**Comparison of crystals that contain barium by density of states at the Fermi level and formation energy**

Calculated values of density of states at the Fermi level and formation energy for 12 crystals that contain barium are collected in the table. All calculations used PBEsol and were run in GPAW 26.7.0.

```
crystal,structure,DOS at the Fermi level (states/eV per atom),formation energy (eV/atom)
BaSrTa2O6,P4/mmm,0.236,-2.9489
BaNi2As2,I4/mmm,0.749,-0.6769
BaSi,Cmcm,0.369,-0.4815
Ba2ZrNbO6,P4/mmm,0.216,-3.1526
BaGe,Cmcm,0.360,-0.6377
BaAu5,P6/mmm,0.473,-0.2862
Ba2CuTe3,P-6,1.348,-0.7411
Ba2TiNbS6,P-3m1,0.109,-1.6718
BaZrSi2,Amm2,0.625,-0.4308
BaSrV2O6,P4/mmm,0.349,-2.7815
BaSrW2O6,P4/mmm,0.316,-2.4586
BaPb,Cmcm,0.397,-0.6365
```

Crystals with a higher density of states at the Fermi level tend to have a higher formation energy as well. One departure from this trend concerns Ba2CuTe3 and BaSi. Although the density of states at the Fermi level of Ba2CuTe3 is higher (1.348 states/eV per atom versus 0.369 states/eV per atom), its formation energy is lower (-0.7411 eV/atom versus -0.4815 eV/atom). A further exception is BaSrTa2O6, which has a higher density of states at the Fermi level than Ba2TiNbS6 (0.236 states/eV per atom against 0.109 states/eV per atom) but a lower formation energy (-2.9489 eV/atom against -1.6718 eV/atom). Among these crystals, the density of states at the Fermi level is highest for Ba2CuTe3 (1.348 states/eV per atom) and lowest for Ba2TiNbS6 (0.109 states/eV per atom).